Outward shift of the neighbours, maximum shift of a host atom and defect formation energy across a set of point defects in crystals that contain selenium

For this exercise we calculated the outward shift of the neighbours, maximum shift of a host atom and defect formation energy of 7 point defects in crystals that contain selenium with MACE-MPA-0+D3(BJ), using MACE, and collected the results in the table.

| crystal | crystal structure | defect | mean outward shift of neighbours (Å) | max. shift of a host atom (Å) | defect formation energy (eV) |
|---|---|---|---|---|---|
| GaSe | P-6m2 | Ga vacancy (site 1 of 2), cell of 31 atoms | -0.563 | 1.18 | 1.27 |
| Al2TeSe | – | Se vacancy, sheet, cell of 35 atoms | -0.350 | 0.38 | 3.40 |
| GaInSe2 | P6_3mc | Ga-on-In antisite, cell of 32 atoms | -0.142 | 0.17 | -0.25 |
| W2SeS3 | Pmm2 | W vacancy (site 4 of 4), cell of 23 atoms | -0.100 | 0.16 | 3.97 |
| Sb2Te2Se | R3m | Se vacancy, cell of 34 atoms | -0.018 | 0.11 | 1.32 |
| La3CuGeSe7 | P6_3 | Ge-on-Se antisite (site 2 of 3), cell of 24 atoms | -0.056 | 0.06 | 3.20 |
| MoSe2 | P6_3/mmc | Se vacancy, cell of 23 atoms | -0.019 | 0.04 | 1.87 |

Of the crystals in the table, the Ga vacancy in GaSe has the largest maximum shift of a host atom, 1.18 Å, and the Se vacancy in MoSe2 has the smallest, 0.04 Å. Crystals with a larger outward shift of the neighbours mostly have a smaller maximum shift of a host atom, although this is a tendency rather than a strict rule. Compare the Se vacancy in Sb2Te2Se with the Ge-on-Se antisite in La3CuGeSe7. Although the Se vacancy in Sb2Te2Se has the larger outward shift of the neighbours of the two (-0.018 Å against -0.056 Å), its maximum shift of a host atom of 0.11 Å is larger than the 0.06 Å of the Ge-on-Se antisite in La3CuGeSe7.

These are neutral defects. The energies assume that atoms are exchanged with the pure elements.